**Change in volume per atom and distance to the site's neighbours, computed for point defects in crystals that contain aluminium**

MACE 0.3.16 calculations with MACE-MPA-0 supplied the change in volume per atom and distance to the site's neighbours of the 13 point defects in crystals that contain aluminium tabulated below.

| crystal | crystal structure | defect | change in volume (%) | mean distance to neighbours (Å) |
|---|---|---|---|---|
| Al5W3 | Pmmm | 20% Cd | 5.0 | 2.890 |
| TiAl3Mo3 | R3 | Zr-doped, cell of 35 atoms | 1.1 | 2.828 |
| Al3Cu2 | R-3m | 7.14% Au | 1.2 | 2.776 |
| GaAlAs2 | R3m | Te-doped, cell of 28 atoms | 1.3 | 2.705 |
| AlInP2 | P3m1 | 11.1% Pb | 0.7 | 2.658 |
| AlIn7As6P2 | Pm | 16.7% Ge | 0.2 | 2.653 |
| Al2Cu | I4/mcm | 6.25% Ta | 1.8 | 2.651 |
| TaAlB4 | Pmmm | Pb-doped, cell of 24 atoms | 6.0 | 2.619 |
| Al6C3N2 | R-3m | 16.7% O | 1.7 | 2.199 |
| AlGaPN | P3m1 | 12.5% O, +0.8% biaxial strain in the (0001) plane | -0.1 | 2.148 |
| AlGa5N6 | P3m1 | O-doped, cell of 48 atoms | 0.5 | 2.060 |
| AlN | wurtzite | 12.5% Zn | 1.4 | 2.007 |
| AlGaO3 | P2_1 | 16.7% N | 2.3 | 1.872 |

In this set the change in volume per atom is largest for Pb-doped TaAlB4 (6.0 %) and smallest for AlGaPN with 12.5% O (-0.1 %). Across these crystals, distances to the site's neighbours and changes in volume per atom vary without evident connection. Similar distance to the site's neighbours does not imply similar change in volume per atom: AlIn7As6P2 with 16.7% Ge (2.653 Å, 0.2 %) and Pb-doped TaAlB4 (2.619 Å, 6.0 %) show this.